Calculations with HSE06@PBE, run in GPAW 26.7.0, provide the minimum direct gaps of the 12 crystals of space group Amm2 in the table below. PBE provides the relaxed crystal structures that these calculations start from. We take the mean atomic mass from the chemical formula. No calculation is needed for it.

| crystal | mean atomic mass (u) | minimum direct gap (eV) |
|---|---|---|
| NaLaHf2O6 | 61.49 | 5.94 |
| KLaHf2O6 | 63.10 | 5.88 |
| BaSrZr2O6 | 50.34 | 5.41 |
| BaZr2SnO6 | 53.45 | 4.54 |
| Hf3SnO8 | 65.18 | 4.46 |
| Sr2ZrSnO6 | 48.12 | 4.40 |
| CaZn3S4 | 45.56 | 3.03 |
| GeSnC14 | 22.47 | 2.88 |
| KNa2S3 | 30.21 | 2.73 |
| Cs5LiS6 | 71.99 | 2.50 |
| CsHf2AlS5O | 69.32 | 2.39 |
| Na4Ag2SbAs | 63.05 | 1.14 |

The smallest minimum direct gap belongs to Na4Ag2SbAs (1.14 eV), the largest minimum direct gap to NaLaHf2O6 (5.94 eV). Across the table, the minimum direct gap and the mean atomic mass vary without any evident connection. The mean minimum direct gap is 4.72 eV among the 7 crystals that contain oxygen, compared with 2.46 eV among the others.